Calculated density and lattice parameter c of crystals of space group Pbcn that contain oxygen

The density and lattice parameter c of 13 crystals of space group Pbcn that contain oxygen were calculated with PET-OMat-S, using UPET 0.3.1, and are collected in the table.

```
crystal  density (g/cm³)   c (Å)
TaAlO4               7.3  4.8055
TiO2                 4.2  4.9317
Al2O3                4.0  4.9821
Ga2O3                6.3  5.1878
TaBiO4               8.6  5.2266
HfO2                 9.4  5.2529
BiPO4                6.7  5.2666
ZrO2                 5.4  5.2796
SnO2                 6.7  5.3076
BiVO4                6.5  5.3771
PbO2                 9.2  5.5558
In2O3                7.2  5.6832
Y2O3                 5.2  5.9000
```

In this table the lattice parameter c and the density show no clear relation.